Table of net spin moments per atom for crystals of space group P-6m2 that contain selenium

The following values of net spin moments per atom were obtained from PBE calculations in CP2K 2026.2 for 6 crystals of space group P-6m2 that contain selenium. Prior to the calculations, each crystal structure had been relaxed with rev-vdW-DF2. The mean atomic mass is given by the formula of each crystal and does not come from the calculations.

| crystal | mean atomic mass (u) | net moment per atom (μB) |
|---|---|---|
| VWTe2Se2 | 107.99 | 0.140 |
| ReWSe4 | 114.32 | 0.085 |
| NbMnSe4 | 77.29 | 0.473 |
| NbVSe4 | 76.62 | 0.162 |
| VMoSe4 | 77.13 | 0.155 |
| V2WMoSe8 | 84.45 | 0.153 |

The mean atomic mass broadly runs against the net spin moment per atom: where the net spin moment per atom is larger, the mean atomic mass is mostly lower. An exception is found in NbMnSe4 and NbVSe4: although the net spin moment per atom of NbMnSe4 is larger (0.473 μB against 0.162 μB), its mean atomic mass is higher than that of NbVSe4 (77.29 u against 76.62 u).